Below are 14 crystals that contain silver. Their density of states near the Fermi level, mean nearest-neighbour distance and density come from PBEsol calculations run in VASP 6.6.1. Mean atomic masses are given for comparison. They follow from the formula and are not an output of the calculations.

```
crystal             DOS within 0.2 eV of the Fermi level (states/eV per atom)  mean nearest-neighbour distance (Å)  mean atomic mass (u)  density (g/cm³)
In3AgSe2N2 (P-4m2)                                                        0.2                               2.3412                    80            6.433
LiTa2AgS6 (Cmmm)                                                          0.2                               2.4624                    67            5.730
Ni2Cu3Ag (Pm)                                                             0.6                               2.4859                    69            9.670
Li4AlAgPd2 (R-3m)                                                         0.3                               2.5491                    47            5.767
CoCu4AgSn2 (R3m)                                                          0.5                               2.5585                    82            9.552
Cu3Ag3SnP (Pmm2)                                                          0.2                               2.6443                    83            9.062
Li4ZnAg2Sn (R3m)                                                          0.3                               2.6972                    53            5.557
CuAgPdSn (Pmm2)                                                           0.3                               2.6992                    99           10.307
Ag3PdSn4 (P2/m)                                                           0.4                               2.7524                   113            8.649
Ag2AuSb2 (Aea2)                                                           0.3                               2.7579                   131            9.895
Al4Ag (C2/m)                                                              0.3                               2.8062                    43            4.393
In2CuAg5 (Pmm2)                                                           0.3                               2.8453                   104           10.114
AgAu2 (CdI2 type)                                                         0.3                               2.8641                   167           16.494
LuYAgOs (F-43m)                                                           0.5                               2.9560                   140           11.734
```

The density ranges from 4.393 g/cm³ for Al4Ag up to 16.494 g/cm³ for AgAu2. The mean atomic mass and the density tend to go together. A higher mean atomic mass usually comes with a higher density.

Compare Ag3PdSn4 and Ni2Cu3Ag: the mean atomic mass is 113 u for Ag3PdSn4 and 69 u for Ni2Cu3Ag, while the density is 8.649 g/cm³ and 9.670 g/cm³. So here the higher mean atomic mass goes with the lower density. The density of Ag3PdSn4 is lower than that of Ni2Cu3Ag even though its atoms are heavier. The reason is that they take up more room, 21.72 Å³ per atom against 11.90 Å³. Density is mean atomic mass divided by volume per atom, so the extra volume more than offsets the extra mass. The 3 crystals that contain lithium have a mean density of 5.685 g/cm³, the others one of 9.664 g/cm³.